Point defects in crystals that contain selenium, distance to the site's neighbours and density of states near the Fermi level

For each of 8 point defects in crystals that contain selenium, the distance to the site's neighbours and density of states near the Fermi level were calculated with PBEsol, using the unnamed code, and are entered in the table.

| crystal | crystal structure | defect | mean distance to neighbours (Å) | DOS within 0.4 eV of the Fermi level (states/eV per atom) |
|---|---|---|---|---|
| NbSe2 | – | 12.5% As, sheet | 2.54 | 0.77 |
| TiSe | Pnma | 12.5% Sn | 2.86 | 0.64 |
| PdSe2 | Pa-3 | Cu-doped, cell of 24 atoms | 2.55 | 0.56 |
| Nb4VSe8 | P6_3/mmc | P-doped, cell of 26 atoms | 2.44 | 0.44 |
| HfSe2 | – | 12.5% P, sheet | 2.48 | 0.27 |
| HfPtTe2Se2 | – | Zr-doped, sheet, cell of 36 atoms | 2.88 | 0.26 |
| CdSe | rock salt | Sb-doped, cell of 54 atoms | 2.92 | 0.23 |
| CuPSe | Pnma | Zn-doped, cell of 24 atoms | 2.42 | 0.21 |

Sorting by density of states near the Fermi level does not put the distance to the site's neighbours in any recognisable order. The largest distance to the site's neighbours in the table is that of Sb-doped CdSe (2.92 Å), the smallest that of Zn-doped CuPSe (2.42 Å).